## Calculated outward shift of the neighbours, maximum shift of a host atom and defect formation energy of point defects in crystals that contain tin

The following table summarizes the outward shift of the neighbours, maximum shift of a host atom and defect formation energy of 10 point defects in crystals that contain tin, as calculated with GPAW at the PBEsol level.

| crystal | crystal structure | defect | mean outward shift of neighbours (Å) | max. shift of a host atom (Å) | defect formation energy (eV) |
|---|---|---|---|---|---|
| Ge3SnTe4 | Cm | Te vacancy (site 3 of 4), cell of 31 atoms | -0.73 | 3.324 | 1.7 |
| Si2GeSn | P3m1 | Sn vacancy, cell of 35 atoms | -0.65 | 0.781 | 2.3 |
| Si3Ge5Sn2 | I-4m2 | Ge vacancy (site 1 of 3), cell of 29 atoms | -0.37 | 0.419 | 3.1 |
| CdSnAs2 | I-42d | Cd vacancy, cell of 31 atoms | -0.36 | 0.380 | 2.0 |
| CdSnO3 | R32 | Sn-on-Cd antisite, cell of 30 atoms | -0.14 | 0.251 | 0.4 |
| SiGeSn | P3m1 | Si-on-Sn antisite (next to 1 Ge and 3 Si), cell of 24 atoms | -0.16 | 0.175 | 0.0 |
| Si2Ge5Sn | P3m1 | Sn-on-Ge antisite (next to 4 Si), cell of 32 atoms | 0.11 | 0.132 | 0.3 |
| SnTe | R-3m | Sn-on-Te antisite, +0.75% biaxial strain in the (0001) plane, cell of 32 atoms | -0.09 | 0.090 | 1.8 |
| CdHgSnS4 | I-4 | Cd-on-Hg antisite, cell of 35 atoms | -0.03 | 0.032 | -0.8 |
| CsRbSnI6 | F-43m | Rb-on-Cs antisite, cell of 36 atoms | -0.02 | 0.020 | 0.3 |

A larger outward shift of the neighbours is generally accompanied by a smaller maximum shift of a host atom, although the trend is not strict. This tendency does not hold for the Sn-on-Ge antisite in Si2Ge5Sn and the Cd-on-Hg antisite in CdHgSnS4. Although the Sn-on-Ge antisite in Si2Ge5Sn has the larger outward shift of the neighbours of the two (0.11 Å against -0.03 Å), its maximum shift of a host atom, 0.132 Å, is larger than that of the Cd-on-Hg antisite in CdHgSnS4, 0.032 Å. The largest outward shift of the neighbours in the table is found for the Sn-on-Ge antisite in Si2Ge5Sn (0.11 Å), and the smallest for the Te vacancy in Ge3SnTe4 (-0.73 Å).

All defects are neutral, and their energies refer to atoms exchanged with the pure elements.